We calculated the maximum shift of a host atom and defect formation energy of 12 point defects in crystals that contain rubidium with PET-OMat-S, using UPET, and list them in the following table.

| crystal | crystal structure | defect | max. shift of a host atom (Å) | defect formation energy (eV) |
|---|---|---|---|---|
| RbAlSiO4 | P6_3 | Si vacancy, cell of 41 atoms | 0.46 | 15.679 |
| RbCdF3 | cubic perovskite | Rb vacancy, cell of 39 atoms | 0.15 | 4.878 |
| Rb2TeCl6 | Fm-3m | Cl vacancy, cell of 35 atoms | 0.28 | 2.030 |
| RbKSn2O3 | R-3m | K vacancy, cell of 27 atoms | 0.17 | 1.944 |
| Rb4VS4 | P-43m | V vacancy, cell of 35 atoms | 0.89 | 1.659 |
| RbNiCl3 | P6_3/mmc | Ni interstitial, cell of 31 atoms | 1.18 | 1.647 |
| RbH | rock salt | Cu interstitial, cell of 33 atoms | 0.90 | 1.327 |
| RbKPt4Se6 | R3m | Cu interstitial, cell of 25 atoms | 0.32 | 1.022 |
| RbBr | rock salt | Li interstitial, cell of 33 atoms | 0.47 | 0.295 |
| Rb4Ni3Pd3S8 | C2 | Ni-on-Pd antisite (site 3 of 3), cell of 36 atoms | 0.15 | 0.038 |
| CsRbICl | P4mm | Cl-on-I antisite, cell of 32 atoms | 0.41 | -0.962 |
| Rb4FeSbCl12 | P4/mmm | Sb interstitial, cell of 37 atoms | 0.85 | -1.431 |

Compared across the table, defect formation energy and maximum shift of a host atom follow no evident pattern. Each defect is neutral, and its energy assumes that atoms are exchanged with the pure elements.